Computed values for selenium-doped crystals: substitution energy and gap between filled and empty levels

Below are the substitution energy and gap between filled and empty levels of 18 selenium-doped crystals. None of these numbers comes from experiment. They were all calculated in the unnamed code at the PBEsol level.

| crystal | crystal structure | defect | substitution energy (eV) | gap between filled and empty levels (eV) |
|---|---|---|---|---|
| MgO2 | Pa-3 | Se-doped, cell of 48 atoms | 3.1 | 2.995 |
| Zn2BiSbO6 | R-3 | Se-doped, cell of 30 atoms | 2.6 | 2.123 |
| SrSiO3 | cubic perovskite | Se-doped, cell of 40 atoms | 7.3 | 2.101 |
| MgTi2O5 | Cmcm | Se-doped, cell of 48 atoms | 5.9 | 1.741 |
| CaV2O6 | C2/m | Se-doped, cell of 54 atoms | 3.3 | 1.683 |
| MgV2O6 | C2/m | Se-doped, cell of 54 atoms | 4.0 | 1.541 |
| Ge3N4 | P6_3/m | Se-doped, cell of 42 atoms | 4.9 | 1.229 |
| CdCu2SiS4 | Pmn2_1 | Se-doped, cell of 32 atoms | 0.4 | 1.009 |
| KNbO3 | P4mm | Se-doped, cell of 40 atoms | 5.3 | 0.684 |
| ZnCN2 | I-42d | Se-doped, cell of 32 atoms | 2.6 | 0.675 |
| ZnI2 | – | Se-doped, sheet, cell of 36 atoms | 1.5 | 0.571 |
| CsHClF | Ima2 | Se-doped, cell of 32 atoms | 3.2 | 0.522 |
| CdCu2SiTe4 | I-42m | Se-doped, cell of 32 atoms | −0.3 | 0.339 |
| K2BrClO6 | R3m | Se-doped, cell of 40 atoms | −1.3 | 0.160 |
| YBi2BrO4 | P4/mmm | Se-doped, cell of 32 atoms | 2.3 | 0.000 |
| CdHgTeS | R3m | Se-doped, cell of 28 atoms | −0.4 | 0.000 |
| Sr2CrClO4 | Pbcm | Se-doped, cell of 32 atoms | 2.3 | 0.000 |
| AlGa4InAs2P4 | Cm | Se-doped, cell of 36 atoms | 0.6 | 0.000 |

In this set, Se-doped SrSiO3 has the highest substitution energy: 7.3 eV. Se-doped K2BrClO6 lies at the other end, with −1.3 eV. Now compare gap between filled and empty levels and substitution energy. Crystals with a larger gap between filled and empty levels mostly have a higher substitution energy as well. This is a tendency, not a strict rule. Here is a case that breaks the rule. Se-doped Zn2BiSbO6 has a gap between filled and empty levels of 2.123 eV, Se-doped KNbO3 one of 0.684 eV. So the gap between filled and empty levels is larger for Se-doped Zn2BiSbO6. Its substitution energy is 2.6 eV, though, and that is lower than 5.3 eV for Se-doped KNbO3. Take Se-doped Zn2BiSbO6 and Se-doped SrSiO3. By gap between filled and empty levels they are almost twins, at 2.123 eV and 2.101 eV. By substitution energy they differ clearly, at 2.6 eV and 7.3 eV. The defect energies refer to exchange of atoms with the pure elements. The defects themselves are neutral.